For 11 films with (11-20) faces that contain nitrogen I ran SevenNet-0 calculations in SevenNet. The table shows the resulting mean nearest-neighbour distance and surface energy.

```
crystal           crystal structure    film  mean nearest-neighbour distance (Å)  surface energy (J/m²)
AlBN2(11-20)                   P3m1   5.7 Å                                 1.55                  0.533
B4AsPN2(11-20)                  R3m   4.5 Å                                 1.65                  0.110
AlGaIn2N4(11-20)               P3m1   6.7 Å                                 1.96                  1.158
WMoN2(11-20)                   P3m1   8.7 Å                                 1.98                  1.050
TaNbN(11-20)                   P3m1   4.6 Å                                 2.07                  2.018
TaW2MoN4(11-20)                P3m1   7.2 Å                                 2.08                  1.380
HfTiN2(11-20)                 P-6m2   6.1 Å                                 2.09                  2.231
ZrHfTiN3(11-20)                P3m1   4.7 Å                                 2.10                  2.374
ZrNbCN(11-20)                   R3m   8.0 Å                                 2.14                  2.101
Nb2CN(11-20)                   R-3m   4.7 Å                                 2.15                  2.111
TaN(11-20)                  WC type  10.2 Å                                 2.15                  1.964
```

The surface energy and the mean nearest-neighbour distance follow each other fairly well: a higher surface energy mostly means a larger mean nearest-neighbour distance, with some exceptions. It doesn't hold for every pair. For HfTiN2(11-20) I get a surface energy of 2.231 J/m² and a mean nearest-neighbour distance of 2.09 Å, for TaN(11-20) a surface energy of 1.964 J/m² and a mean nearest-neighbour distance of 2.15 Å, so HfTiN2(11-20) has the higher surface energy but its mean nearest-neighbour distance is smaller.